## Crystals of space group Pmmn that contain oxygen, calculated density and lattice parameter a

The following table contains calculated values of the density and lattice parameter a for 7 crystals of space group Pmmn that contain oxygen. The calculations were carried out in UPET with PET-OMat-S+D3(BJ). The mean atomic mass is determined by the formula alone and does not come from the calculations.

| crystal | density (g/cm³) | a (Å) | mean atomic mass (u) |
|---|---|---|---|
| Ta2O5 | 7.488 | 3.8505 | 63.1 |
| InBrO | 5.383 | 3.6654 | 70.2 |
| V2O5 | 3.330 | 3.6134 | 26.0 |
| ZrHfO4 | 8.272 | 3.5864 | 55.6 |
| AlClO | 2.920 | 3.1582 | 26.1 |
| AlOF | 3.374 | 2.8655 | 20.7 |
| LiMnO2 | 4.166 | 2.8416 | 23.5 |

A higher mean atomic mass tends to go with a larger lattice parameter a in this table. This does not hold for InBrO and Ta2O5. The mean atomic mass of InBrO is higher (70.2 u against 63.1 u), but its lattice parameter a is smaller (3.6654 Å against 3.8505 Å). The largest lattice parameter a in the table is found for Ta2O5 (3.8505 Å), the smallest for LiMnO2 (2.8416 Å).